Data brief on crystals that contain germanium: elastic constant C44, density and volume per atom

This brief covers 13 crystals that contain germanium. The elastic constant C44, density and volume per atom in the table come from my PBE calculations in Quantum ESPRESSO.

| crystal | structure | C44 (GPa) | density (g/cm³) | volume per atom (Å³) |
|---|---|---|---|---|
| GeSn | zinc blende | 35 | 5.305 | 29.94 |
| GeSnO4 | F-43m | 29 | 2.804 | 25.20 |
| Ca3GeN | Pm-3m | 42 | 3.073 | 22.36 |
| SiGe | R-3m | 50 | 3.807 | 21.96 |
| SiGe | P3m1 | 47 | 3.811 | 21.94 |
| SiGe | wurtzite | 44 | 3.814 | 21.93 |
| Cs2GeF6 | Fm-3m | 6 | 3.860 | 21.62 |
| ScAuGe | half-Heusler | 55 | 8.415 | 20.69 |
| HfPtGe | half-Heusler | 76 | 12.525 | 19.72 |
| Ge3C | P-4m2 | 79 | 5.453 | 17.50 |
| RuGe | P2_13 | 110 | 9.870 | 14.61 |
| RuGe | CsCl type | 45 | 10.329 | 13.96 |
| MgGeO3 | R32 | 92 | 4.806 | 10.02 |

- I see a tendency for a higher elastic constant C44 to go with a smaller volume per atom. It is not without exceptions.
- Compare Ca3GeN with Cs2GeF6: Ca3GeN has the higher elastic constant C44 (42 GPa versus 6 GPa), but a volume per atom (22.36 Å³) that is larger than that of Cs2GeF6 (21.62 Å³).
- The highest elastic constant C44 in the table belongs to RuGe (P2_13), at 110 GPa, and the lowest to Cs2GeF6, at 6 GPa.